This table brings together 12 crystals that contain platinum and their quasiparticle mass enhancement, maximum lasting d-shell moment and Sommerfeld coefficient. The numbers come from PBEsol+DMFT calculations run in w2dynamics 1.1.5 on the bands of Quantum ESPRESSO 7.5. Before these calculations, all structures were relaxed with r2SCAN. DMFT describes the paramagnet at 600 K. The mean atomic mass is not a result of the calculations. It follows directly from the formula.

| crystal | mass enhancement | max. lasting moment of a d shell (μB) | Sommerfeld coefficient γ (mJ/(K²·mol of atoms)) | mean atomic mass (u) |
|---|---|---|---|---|
| CoPt4 (I4/m) | 2.8 | 1.67 | 12.77 | 167.85 |
| Ti2Co3PtIr2 (C2/m) | 1.5 | 0.43 | 3.35 | 106.51 |
| Al7Co3Ni2Pt2 (P2/m) | 1.6 | 0.41 | 2.55 | 62.37 |
| PtRu (P4/mmm) | 1.2 | 0.26 | 3.82 | 148.07 |
| Pt3Rh (Cmmm) | 1.1 | 0.26 | 5.47 | 172.04 |
| TaPt6Mo (P-6m2) | 1.1 | 0.24 | 1.39 | 180.92 |
| PtRh2 (Immm) | 1.2 | 0.16 | 4.25 | 133.63 |
| Pt2Mo (Immm) | 1.1 | 0.13 | 1.58 | 162.04 |
| Pd3Pt (Cu3Au type) | 1.1 | 0.09 | 4.25 | 128.59 |
| NiPtSi4 (P4/mmm) | 1.0 | 0.04 | 0.75 | 61.02 |
| NiPtGe (P4/nmm) | 1.1 | 0.03 | 0.31 | 108.80 |
| Co4CuPt3O8 (R-3m) | 1.0 | 0.00 | 0.25 | 63.28 |

No crystal here goes above the maximum lasting d-shell moment of CoPt4, which is 1.67 μB, or below that of Co4CuPt3O8, which is 0.00 μB. The maximum lasting d-shell moment and the quasiparticle mass enhancement mostly go up together in this table: a larger maximum lasting d-shell moment usually comes with a larger quasiparticle mass enhancement. Not all crystals follow this pattern. The maximum lasting d-shell moment is larger for Pt3Rh (0.26 μB) than for PtRh2 (0.16 μB), whereas the quasiparticle mass enhancement of Pt3Rh (1.1) is smaller than that of PtRh2 (1.2). On average, the maximum lasting d-shell moment is 0.63 μB for the 4 crystals that contain cobalt and 0.15 μB for the rest.